Films with (110) faces: calculated electron affinity, ionisation energy and band gap

Calculations with PBE+D4 in CP2K have given us the electron affinity, ionisation energy and band gap of 8 films with (110) faces, which are set out in the table below. The geometries entering these calculations come from an earlier relaxation with PBEsol.

| crystal | crystal structure | film | electron affinity (eV) | ionisation energy (eV) | band gap (eV) |
|---|---|---|---|---|---|
| NaCl(110) | rock salt | 4.0 Å | 2.1 | 6.576 | 4.489 |
| ZnCdTe2(110) | I-42d | 8.9 Å | 3.2 | 4.894 | 1.716 |
| GaP(110) | zinc blende | 9.6 Å | 4.4 | 5.320 | 0.941 |
| InAs(110) | zinc blende | 8.6 Å | 4.0 | 4.886 | 0.877 |
| GaB2As3(110) | Cmc2_1 | 10.7 Å | 3.8 | 4.691 | 0.871 |
| AlCuTe2(110) | I-42d | 8.5 Å | 4.1 | 4.981 | 0.856 |
| AlSb(110) | zinc blende | 17.4 Å | 4.3 | 4.920 | 0.657 |
| InP(110) | zinc blende | 6.2 Å | 4.7 | 5.316 | 0.622 |

The table suggests that a larger band gap goes, more often than not, with a smaller electron affinity. This tendency does not hold everywhere. GaP(110) has a larger band gap than GaB2As3(110) (0.941 eV against 0.871 eV), yet its electron affinity of 4.4 eV is larger than the 3.8 eV of GaB2As3(110). Of all the entries, NaCl(110) shows the largest band gap, namely 4.489 eV, and InP(110) the smallest, namely 0.622 eV.